### Worked example on crystals that contain sulfur: elastic constant C13, maximum zone-centre phonon frequency without LO shift and density

The values in the table were not taken from experiment but calculated with MACE-MPA-0 in MACE 0.3.16: they gave the elastic constant C13, maximum zone-centre phonon frequency without LO shift and density of 9 crystals that contain sulfur.

<table>
<tr><th>crystal</th><th>structure</th><th>C13 (GPa)</th><th>max. phonon at Γ, no LO shift (cm⁻¹)</th><th>density (g/cm³)</th></tr>
<tr><td>Y3Sb2S</td><td>P-3m1</td><td>48.13</td><td>206.90</td><td>5.6</td></tr>
<tr><td>Sn3Te2S</td><td>P-3m1</td><td>33.50</td><td>182.25</td><td>5.9</td></tr>
<tr><td>Mg3Hg5SeS7</td><td>P3m1</td><td>33.88</td><td>339.29</td><td>5.5</td></tr>
<tr><td>Zn8Se3S5</td><td>P3m1</td><td>35.63</td><td>308.14</td><td>4.4</td></tr>
<tr><td>ZnBeCdS3</td><td>P3m1</td><td>38.52</td><td>532.65</td><td>3.9</td></tr>
<tr><td>AlGaS3</td><td>R-3c</td><td>35.45</td><td>383.58</td><td>3.4</td></tr>
<tr><td>ZnPb6S7</td><td>R-3m</td><td>42.95</td><td>272.45</td><td>7.1</td></tr>
<tr><td>MgHfCu2S4</td><td>P-3m1</td><td>62.29</td><td>458.86</td><td>4.5</td></tr>
<tr><td>SrGeS3</td><td>R32</td><td>38.98</td><td>330.75</td><td>3.5</td></tr>
</table>

The table showed a tendency for the maximum zone-centre phonon frequency without LO shift to be lower in crystals whose density was higher. Comparing MgHfCu2S4 with SrGeS3 gave a counterexample. The density of MgHfCu2S4, 4.5 g/cm³, was higher than that of SrGeS3, 3.5 g/cm³, whereas its maximum zone-centre phonon frequency without LO shift, 458.86 cm⁻¹, was higher than the 330.75 cm⁻¹ found for SrGeS3. We also recorded an exception for Mg3Hg5SeS7 against Zn8Se3S5. With density values of 5.5 g/cm³ and 4.4 g/cm³, Mg3Hg5SeS7 was the one with the higher density, but its maximum zone-centre phonon frequency without LO shift (339.29 cm⁻¹) was higher than that of Zn8Se3S5 (308.14 cm⁻¹). The highest maximum zone-centre phonon frequency without LO shift in the table belonged to ZnBeCdS3, at 532.65 cm⁻¹, while Sn3Te2S had the lowest maximum zone-centre phonon frequency without LO shift, at 182.25 cm⁻¹.